For 15 crystals of four elements, the volume per atom, formation energy, minimum direct gap and effective electron mass were calculated with LDA in VASP. The values are given below.

```
crystal	structure	volume per atom (Å³)	formation energy (eV/atom)	minimum direct gap (eV)	electron mass (mₑ)
Ga3InAs2P2	Amm2	22.125	-0.30	0.53	0.1
Zn6Te4SeS	P3	24.622	-0.49	0.74	0.1
MgCd4SeS4	I-4m2	24.222	-0.81	1.08	0.1
MgZn4SeS4	R3m	19.883	-0.96	1.63	0.2
Li5AlTeN2	P4/mmm	14.366	-0.74	0.50	0.2
Ba2ZrSnO6	P4/mmm	14.077	-3.17	3.77	0.4
CaCdSi2O6	C2/c	11.804	-2.91	3.89	0.4
BaCaHf2O6	P4/mmm	13.551	-3.72	3.77	0.5
Sr2CaTi3O9	Cmmm	11.364	-3.57	2.15	0.5
Sc2AlGaO6	P-6m2	10.400	-3.40	3.52	0.6
KLaTi2O6	Pmm2	11.492	-3.50	1.99	0.6
LaMgScO4	I4mm	11.743	-3.37	2.84	0.6
La2GaInO6	P4/mmm	12.496	-2.80	2.31	0.6
Sr2TiPbO6	Amm2	13.578	-2.75	1.97	0.6
Na2CdSe2O6	R-3m	13.999	-1.44	3.92	0.6
```

The formation energy of Ga3InAs2P2, -0.30 eV/atom, is the highest formation energy in the table. At the other end stands BaCaHf2O6 with -3.72 eV/atom. As a rule, the volume per atom rises with the formation energy in this table. Against the tendency, the volume per atom of Sc2AlGaO6 is smaller than that of BaCaHf2O6 (10.400 Å³ against 13.551 Å³), although Sc2AlGaO6 has the higher formation energy (-3.40 eV/atom against -3.72 eV/atom). Split by whether they contain oxygen, the crystals give mean formation energies of -3.06 eV/atom (10 crystals) and -0.66 eV/atom (the rest). Whether each of these crystals can actually be made is not established by such calculations, and some are known only on paper.